Crystals of space group P422: density, formation energy and mean nearest-neighbour distance

We calculated the density, formation energy and mean nearest-neighbour distance of 11 crystals of space group P422 with PBEsol. The calculations used VASP 6.6.1. The table gives the results. Mean atomic masses are taken from the formula alone.

| crystal | density (g/cm³) | mean atomic mass (u) | formation energy (eV/atom) | mean nearest-neighbour distance (Å) |
|---|---|---|---|---|
| CoNiW8Si2 | 16.195 | 137.04 | -0.1450 | 2.4798 |
| Nb8Ni2SiSb | 8.509 | 84.21 | -0.2178 | 2.5525 |
| TiWTe8 | 7.428 | 125.25 | -0.2186 | 2.8157 |
| HfWTe8 | 7.983 | 138.31 | -0.2588 | 2.8362 |
| ZrWTe8 | 7.454 | 129.59 | -0.2958 | 2.8401 |
| Al8Cu2PtIr | 6.680 | 60.85 | -0.4491 | 2.5377 |
| Hf8AlGe3 | 12.211 | 139.40 | -0.6178 | 2.7431 |
| ZrVS8 | 3.669 | 39.86 | -0.7178 | 2.2106 |
| ZrHfTa2S8 | 6.434 | 74.01 | -1.0081 | 2.4189 |
| Na4SrCaV8O24 | 3.090 | 26.61 | -2.5169 | 1.8047 |
| HfTi2VO8 | 6.481 | 37.76 | -2.9656 | 1.9119 |

The density largely follows the mean atomic mass. Crystals with a higher mean atomic mass mostly show a higher density. ZrWTe8 and Nb8Ni2SiSb go against this trend. The mean atomic mass of ZrWTe8 is higher (129.59 u against 84.21 u). Yet its density is lower: 7.454 g/cm³ against 8.509 g/cm³.

ZrWTe8 is less dense than Nb8Ni2SiSb despite its heavier atoms. The reason is the room they take up: the volume per atom is 28.868 Å³, against 16.433 Å³ for Nb8Ni2SiSb. The 3 crystals that contain vanadium have a mean density of 4.413 g/cm³. The others have a mean of 9.112 g/cm³. Along TiWTe8 7.428 g/cm³, ZrWTe8 7.454 g/cm³, HfWTe8 7.983 g/cm³, the density goes up at each step. The series differs in one element, which moves down its group. The mean atomic mass of CoNiW8Si2 (137.04 u) is close to that of HfWTe8 (138.31 u). The density, however, is 16.195 g/cm³ for CoNiW8Si2 and 7.983 g/cm³ for HfWTe8.